Calculated with rSCAN in GPAW 26.7.0: band gap and volume per atom for 8 crystals of space group Pn-3m.

| crystal | band gap (eV) | volume per atom (Å³) |
|---|---|---|
| Cu2O | 0.8 | 12.9 |
| Ag2O | 0.2 | 17.9 |
| Na2O | 1.0 | 20.8 |
| Mg3P2 | 1.4 | 21.5 |
| Cu2Se | 1.9 | 23.1 |
| Mg3As2 | 1.2 | 23.4 |
| Ag2Se | 1.7 | 30.0 |
| In2Se | 0.0 | 51.9 |

No clear relation between band gap and volume per atom shows in this table.